Listed below are 9 crystals of space group I4/mmm with their minimum direct gap and mean nearest-neighbour distance, as obtained from PBE calculations in VASP.

| crystal | minimum direct gap (eV) | mean nearest-neighbour distance (Å) |
|---|---|---|
| CsRb3Br2Cl2 | 4.44 | 3.45 |
| Cs2SnI4Br2 | 0.42 | 3.11 |
| Ba4SrO5 | 2.18 | 2.68 |
| Li4AgCl5 | 3.81 | 2.54 |
| Ca4P2O | 1.49 | 2.54 |
| Sc5In2N7 | 0.26 | 2.25 |
| Ca4TaNbAl2O12 | 1.38 | 2.05 |
| Li4AgF5 | 2.56 | 1.96 |
| Ca2SiO4 | 5.12 | 1.96 |

Between mean nearest-neighbour distance and minimum direct gap there is no evident correlation here.